This page collects the longitudinal speed of sound and shear modulus of 11 crystals of space group Cmmm, as calculated with MACE-MPA-0 in MACE 0.3.16.

| crystal | longitudinal speed of sound (km/s) | shear modulus (GPa) |
|---|---|---|
| Co2NiPt | 5.49 | 115.4 |
| La3Al2FeO9 | 7.08 | 108.1 |
| TaCrO4 | 6.82 | 100.3 |
| Al2CoCuRu2 | 6.12 | 91.9 |
| InAsO4 | 6.77 | 82.7 |
| Fe3Co2Ni | 6.06 | 80.0 |
| CaZr2PbO6 | 6.39 | 75.7 |
| Mn3CoIr2Ge6 | 5.03 | 72.1 |
| MgZn4CdO6 | 6.09 | 60.1 |
| ZrW | 4.63 | 51.5 |
| CaZn4Cu | 4.27 | 33.9 |

In this set, CaZn4Cu has the lowest shear modulus, at 33.9 GPa, and Co2NiPt the highest shear modulus, at 115.4 GPa. The shear modulus and the longitudinal speed of sound go roughly together in this table, in that a higher shear modulus usually comes with a higher longitudinal speed of sound. Comparing Co2NiPt and InAsO4 shows an exception. The shear modulus is higher for Co2NiPt (115.4 GPa) than for InAsO4 (82.7 GPa). The longitudinal speed of sound, however, is lower for Co2NiPt (5.49 km/s) than for InAsO4 (6.77 km/s).